This entry holds the densities of states near the Fermi level of 8 crystals that contain hafnium, as calculated with PBE in VASP 6.6.1. Structural relaxation was done beforehand with PBEsol. The mean atomic mass is fixed by the formula and is not an output of the calculations.

\begin{tabular}{lrrr}
\hline
crystal & structure & DOS within 0.2 eV of the Fermi level (states/eV per atom) & mean atomic mass (u) \\
\hline
HfSi & Pnma & 0.22 & 103.3 \\
HfNbO4 & Cmmm & 0.49 & 55.9 \\
Hf2CS & P6\_3/mmc & 0.16 & 100.3 \\
La2HfCuS6 & Fm-3m & 0.30 & 71.2 \\
ZrHfCo4Si4 & Cmmm & 0.51 & 61.8 \\
Hf4CN3 & Cmmm & 0.24 & 96.0 \\
Hf2SiGe & Pmmm & 0.44 & 114.4 \\
HfCo2Si2 & I4/mmm & 0.50 & 70.5 \\
\hline
\end{tabular}

Of all entries, ZrHfCo4Si4 shows the highest density of states near the Fermi level (0.51 states/eV per atom) and Hf2CS the lowest (0.16 states/eV per atom). On the whole, the mean atomic mass falls as the density of states near the Fermi level rises: where the density of states near the Fermi level is higher, the mean atomic mass is mostly lower. Compare Hf2SiGe and Hf2CS: density of states near the Fermi level 0.44 states/eV per atom and 0.16 states/eV per atom, mean atomic mass 114.4 u and 100.3 u. Here the crystal with the higher density of states near the Fermi level has the higher mean atomic mass, against the trend.